Calculated net spin moment per atom and density are tabulated for 10 crystals that contain neodymium. Calculations were done with PBE in the unnamed code.

| crystal | structure | net moment per atom (μB) | density (g/cm³) |
|---|---|---|---|
| Nd3Tl | Cu3Au type | 2.9 | 8.51 |
| NdTe | rock salt | 1.9 | 6.74 |
| NdS | rock salt | 1.8 | 6.06 |
| Nd2FeO4 | I4/mmm | 1.4 | 7.47 |
| Nd2CoO4 | I4/mmm | 1.1 | 7.68 |
| Nd2ZnO4 | I4/mmm | 0.9 | 7.37 |
| NaNdS2 | R-3m | 0.8 | 3.92 |
| NaNdO2 | I4_1/amd | 0.8 | 5.34 |
| NdB6 | Pm-3m | 0.5 | 4.89 |
| NdAl4AuGe2 | R-3m | 0.4 | 5.92 |

A tendency is seen: as the net spin moment per atom rises, the density mostly rises with it. Compare NdTe (net spin moment per atom 1.9 μB, density 6.74 g/cm³) with Nd2CoO4 (net spin moment per atom 1.1 μB, density 7.68 g/cm³). NdTe has the larger net spin moment per atom, yet the lower density. Nd3Tl has the highest density in the table, at 8.51 g/cm³. NaNdS2 has the lowest, at 3.92 g/cm³.